In the table, 10 point defects in crystals that contain nitrogen are listed together with their density of states near the Fermi level and defect formation energy, obtained from PBEsol calculations performed in Quantum ESPRESSO.

| crystal | crystal structure | defect | DOS within 0.4 eV of the Fermi level (states/eV per atom) | defect formation energy (eV) |
|---|---|---|---|---|
| YIn3N4 | Pm-3m | N vacancy (next to 4 In and 2 Y), cell of 31 atoms | 0.1 | 1.27 |
| Zr2Hf2N3 | R3m | Zr vacancy (site 2 of 2), cell of 27 atoms | 0.4 | 4.05 |
| In2PN | P3m1 | Li interstitial, cell of 37 atoms | 0.1 | -0.84 |
| Ti5C2N3 | C2/m | C vacancy, cell of 29 atoms | 0.3 | 0.85 |
| ZrTaN2 | P-6m2 | C interstitial, cell of 37 atoms | 0.3 | 5.02 |
| Zr4Al2CN | P-3m1 | C-on-N antisite, cell of 32 atoms | 0.4 | 1.82 |
| GaInSbN | R3m | Ga interstitial, cell of 29 atoms | 0.3 | 1.40 |
| HfN | NiAs type | Hf vacancy, +1% biaxial strain in the (0001) plane, cell of 35 atoms | 0.2 | 3.95 |
| ScN | rock salt | H interstitial, cell of 33 atoms | 0.1 | 0.72 |
| HfTi5N6 | P-3m1 | Ti vacancy (site 1 of 3), cell of 47 atoms | 0.4 | 3.99 |

In general, the density of states near the Fermi level is higher where the defect formation energy is higher. A counterexample is the C interstitial in ZrTaN2, whose defect formation energy (5.02 eV) is higher than that of the C-on-N antisite in Zr4Al2CN (1.82 eV) but whose density of states near the Fermi level (0.3 states/eV per atom) is lower than the value for the C-on-N antisite in Zr4Al2CN (0.4 states/eV per atom). Similarly, the results for the Hf vacancy in HfN and the C vacancy in Ti5C2N3 do not fit the tendency. With 3.95 eV and 0.85 eV, respectively, the defect formation energy is higher for the Hf vacancy in HfN, but the density of states near the Fermi level of the Hf vacancy in HfN, 0.2 states/eV per atom, is lower than that of the C vacancy in Ti5C2N3, 0.3 states/eV per atom.

Energies are given for neutral defects, with the pure elements as reference for the exchanged atoms.